### Calculated elastic constant C44 and lattice parameter a of crystals of space group Fm-3m that contain palladium

Using UPET 0.3.1 at the PET-OMat-S level, we obtain the elastic constant C44 and lattice parameter a of 10 crystals of space group Fm-3m that contain palladium, listed in the table.

| crystal | C44 (GPa) | a (Å) |
|---|---|---|
| Au7Pd | 22 | 8.2533 |
| Sr2PdWO6 | 36 | 8.1894 |
| Pd7Sb | 59 | 7.9823 |
| InPd6Sn | 67 | 8.0765 |
| AlPd7 | 69 | 7.8426 |
| Cu7Pd | 74 | 7.3359 |
| Fe3Pd | 85 | 5.9160 |
| MnFePd6 | 91 | 7.8071 |
| Pd7W | 103 | 7.8655 |
| Ni3Pd | 117 | 5.7818 |

Ni3Pd gives the highest elastic constant C44, 117 GPa. At the other end, Au7Pd gives 22 GPa. The lattice parameter a and the elastic constant C44 tend to run in opposite directions: where the lattice parameter a is larger, the elastic constant C44 is usually lower. A comparison of Pd7W and Cu7Pd runs against this tendency. Pd7W has the larger lattice parameter a of the two (7.8655 Å against 7.3359 Å), while its elastic constant C44 (103 GPa) is higher than that of Cu7Pd (74 GPa).